Calculations with PBE in GPAW provide the mean nearest-neighbour distance, surface energy, work function and density of states near the Fermi level of the 9 films with (010) faces compiled below.

| crystal | crystal structure | film | mean nearest-neighbour distance (Å) | surface energy (J/m²) | work function (eV) | DOS within 0.2 eV of the Fermi level (states/eV per atom) |
|---|---|---|---|---|---|---|
| TiSi(010) | Cmmm | 12.6 Å | 2.6431 | 1.14 | 3.6 | 0.69 |
| W2Mo(010) | Cmmm | 14.3 Å | 2.6969 | 3.65 | 4.0 | 0.88 |
| NbMn(010) | Cmmm | 9.0 Å | 2.5725 | 1.94 | 4.3 | 1.08 |
| TiAl6Mo(010) | C2/m | 9.5 Å | 2.6687 | 1.80 | 4.3 | 0.56 |
| SiGeC(010) | C2/m | 6.9 Å | 1.7861 | 1.09 | 4.4 | 0.26 |
| NiPdGe2(010) | P2_1/m | 3.6 Å | 2.3678 | 0.98 | 4.6 | 0.62 |
| Ni2SiGe(010) | Pmn2_1 | 16.0 Å | 2.3266 | 1.65 | 4.6 | 0.45 |
| TaIrSi(010) | Pnma | 7.6 Å | 2.4771 | 2.83 | 4.8 | 0.68 |
| Pt4SiGe(010) | C2/m | 4.0 Å | 2.4189 | 1.35 | 5.2 | 0.50 |

NbMn(010) has the highest density of states near the Fermi level in the table (1.08 states/eV per atom), and SiGeC(010) the lowest density of states near the Fermi level (0.26 states/eV per atom). Crystals with a larger mean nearest-neighbour distance tend to have a higher density of states near the Fermi level. TiAl6Mo(010) and NbMn(010) depart from this tendency. TiAl6Mo(010) has the larger mean nearest-neighbour distance (2.6687 Å against 2.5725 Å), yet its density of states near the Fermi level (0.56 states/eV per atom) is lower than that of NbMn(010) (1.08 states/eV per atom). The 4 crystals that contain germanium have a mean density of states near the Fermi level of 0.46 states/eV per atom, the others one of 0.78 states/eV per atom.